### Crystals of space group P3m1 and their mean nearest-neighbour distance, density, elastic constant C44 and formation energy

We consider here 8 crystals of space group P3m1, whose mean nearest-neighbour distance, density, elastic constant C44 and formation energy were computed with PET-MAD-S 1.6 in UPET and are listed in the table that follows.

| crystal | mean nearest-neighbour distance (Å) | density (g/cm³) | C44 (GPa) | formation energy (eV/atom) |
|---|---|---|---|---|
| CsTiTlCl6 | 2.58 | 3.8 | 3.55 | -1.89 |
| InAgAu3 | 2.76 | 13.1 | 9.76 | -0.06 |
| GaBP2 | 2.08 | 3.8 | 69.64 | -0.23 |
| NaAgF2 | 2.34 | 5.2 | 5.37 | -2.06 |
| AlGa5P2N4 | 2.01 | 4.9 | 67.31 | -0.50 |
| Ca2PCl | 2.80 | 2.1 | 2.09 | -1.89 |
| Al2InP3 | 2.39 | 3.3 | 34.79 | -0.59 |
| Ga2BSb3 | 2.46 | 5.7 | 35.14 | 0.08 |

The mean nearest-neighbour distance and the elastic constant C44 broadly move in opposite directions: where the one is larger, the other is usually lower. Compare Ga2BSb3 with NaAgF2: the mean nearest-neighbour distance is larger for Ga2BSb3 (2.46 Å, against 2.34 Å), whereas the elastic constant C44 is higher (35.14 GPa, against 5.37 GPa).